**Films with (110) faces, density of states near the Fermi level and work function**

Here are calculated density of states near the Fermi level and work function for 8 films with (110) faces. The calculations were done with PBEsol in VASP 6.6.1. Before these calculations, the structures had been relaxed with PBE.

\begin{tabular}{lrrrr}
\hline
crystal & crystal structure & film & DOS within 0.2 eV of the Fermi level (states/eV per atom) & work function (eV) \\
\hline
VNi2(110) & Immm & 10.3 Å & 1.0 & 4.95 \\
TiRu(110) & CsCl type & 4.4 Å & 0.8 & 4.49 \\
GaCo(110) & CsCl type & 10.2 Å & 0.7 & 4.92 \\
NbAl3Pt2(110) & Pmc2\_1 & 11.2 Å & 0.6 & 4.56 \\
AlNi(110) & – & 14 Å, Al at the surface & 0.5 & 4.84 \\
WSi2(110) & I4/mmm & 11.4 Å & 0.5 & 4.38 \\
Sn(110) & I4/mmm & 5.0 Å & 0.4 & 4.29 \\
Li2AgSn(110) & F-43m & 4.7 Å & 0.4 & 3.83 \\
\hline
\end{tabular}

I see a general tendency for a higher density of states near the Fermi level to go with a larger work function. TiRu(110) does not fit the trend. Compared with AlNi(110), its density of states near the Fermi level is higher (0.8 states/eV per atom against 0.5 states/eV per atom), while its work function is smaller (4.49 eV against 4.84 eV).